Calculated density and isotopically pure lattice thermal conductivity at 300 K of crystals of space group R3m

The table lists the density and isotopically pure lattice thermal conductivity at 300 K of 9 crystals of space group R3m, as calculated with r2SCAN in the unnamed code.

| crystal | density (g/cm³) | lattice thermal conductivity at 300 K, single isotopes (W/(m K)) |
|---|---|---|
| Cd5TeSeS3 | 5.154 | 4 |
| Cd5Te4Se | 5.636 | 4 |
| Ga7Sb2As4P | 5.234 | 21 |
| Ge11Sn3 | 5.390 | 24 |
| AlGa4Sb5 | 5.244 | 32 |
| Ga3AlAs4 | 4.881 | 36 |
| Si3Ge4Sn | 4.443 | 44 |
| Si3Ge5 | 4.273 | 47 |
| GaAl3As4 | 4.090 | 48 |

Crystals with a higher density tend to have a lower isotopically pure lattice thermal conductivity at 300 K. Against this trend, the isotopically pure lattice thermal conductivity at 300 K of Ge11Sn3 (24 W/(m K)) is higher than that of Cd5TeSeS3 (4 W/(m K)), even though the density of Ge11Sn3 (5.390 g/cm³) is higher than that of Cd5TeSeS3 (5.154 g/cm³). Among the crystals listed, Cd5Te4Se has the highest density, at 5.636 g/cm³, and GaAl3As4 the lowest, at 4.090 g/cm³.